Calculated band gap and effective electron mass of crystals of four elements

The band gap and effective electron mass given here for 21 crystals of four elements were obtained by calculation, with GLLB-SC as the method and GPAW as the code. Structural relaxation was carried out earlier with r2SCAN, and the relaxed structures served as input for these calculations. No calculation is needed for the mean atomic mass, since it follows from the formula alone.

```
crystal              band gap (eV)  electron mass (mₑ)  mean atomic mass (u)
Cs2SrV4O12 (P4/mmm)          4.356                 3.2                  39.4
ZrHf2TiO8 (Cm)               5.245                 1.6                  52.0
BaMgBr2F2 (Cm)               7.256                 0.8                  59.9
BaMgI2F2 (Cm)                4.990                 0.8                  75.6
ZnH8Br2N4 (C2/m)             7.258                 0.7                  19.3
MgSc4ZnO8 (F-43m)            6.549                 0.6                  28.4
BaTiSO2 (P4/mmm)             1.511                 0.5                  49.9
ZrSi2GeO8 (C2/m)             5.883                 0.5                  29.0
BaCaMg4P4 (P2/m)             2.587                 0.4                  39.9
CdPbSeS (Pmm2)               1.876                 0.4                 107.7
BaSrZnP2 (Cmc2_1)            1.590                 0.4                  70.5
ZnAlInO4 (Imma)              4.242                 0.3                  38.7
ScAlGa2N4 (Pm)               4.472                 0.3                  33.4
Zn2SiSnN4 (Pc)               2.833                 0.2                  41.7
MgZnHgS3 (P3m1)              1.951                 0.2                  64.4
Zn3CdSeS3 (P3m1)             2.512                 0.2                  60.5
Zn4TeSeS2 (P3m1)             0.841                 0.2                  66.5
ZnCd3SeS3 (Pm)               2.304                 0.2                  72.2
ZnCdSeS (Pm)                 1.896                 0.1                  72.2
MgZnCd4Te6 (Cm)              1.711                 0.1                 108.7
Cd6TeSe4S (Cm)               1.109                 0.1                  95.8
```

Comparing the columns shows that a lower mean atomic mass mostly accompanies a larger band gap, even if the pattern has exceptions. A counterexample appears with BaMgI2F2 and BaTiSO2: with 4.990 eV against 1.511 eV, BaMgI2F2 has the larger band gap, and still its mean atomic mass is higher, at 75.6 u compared with 49.9 u.

A similar band gap, 7.256 eV for BaMgBr2F2 and 7.258 eV for ZnH8Br2N4, does not lead to a similar mean atomic mass here: the values are 59.9 u and 19.3 u. Averaged over the 8 crystals that contain sulfur, the band gap is 1.750 eV. For the rest of the table the mean is 4.536 eV. The largest band gap in this set belongs to ZnH8Br2N4 (7.258 eV), and the smallest band gap belongs to Zn4TeSeS2 (0.841 eV). The calculations say nothing about whether each of these crystals can be made, and a number of them exist only on paper.